### Calculated energy above the bulk, band gap and layer spacing of sheets that contain sulfur

The table below lists the energy above the bulk, band gap and layer spacing of 17 sheets that contain sulfur, as calculated with r2SCAN+D3(BJ) in VASP.

```
crystal          form  energy above the bulk (J/m²)  band gap (eV)  layer spacing (Å)
VSbS4        2 layers                           0.3            0.0              5.810
ZrTaSe2S2    3 layers                           0.4            0.0              6.056
NbS2         4 layers                           0.5            0.0              6.062
HfTaSe2S2    2 layers                           0.4            0.0              6.112
ZrHfSe3S     3 layers                           0.3            0.8              6.147
TaSeS        2 layers                           0.5            0.0              6.298
W2Se3S       3 layers                           0.5            1.0              6.490
TaTeS        4 layers                           0.5            0.0              6.581
MoTeS        4 layers                           0.7            0.0              6.610
W2TeSe2S     2 layers                           0.5            0.8              6.726
CdSnS2       2 layers                           0.3            0.7              7.733
GaInS2       4 layers                           0.3            1.1              8.001
Ga4Se3S      2 layers                           0.3            2.1              8.008
InS          4 layers                           0.3            1.5              8.151
Al8Te2Se3S3  2 layers                           0.2            1.6              8.303
Bi2S3        2 layers                           0.3            1.1              9.367
Sc2Te2S      2 layers                           0.3            0.3              9.915
```

When the crystals are compared in pairs, the one with the larger band gap usually also has the larger layer spacing. This does not hold for GaInS2 compared with Sc2Te2S. With a larger band gap, 1.1 eV versus 0.3 eV, GaInS2 nonetheless has a smaller layer spacing, 8.001 Å versus 9.915 Å.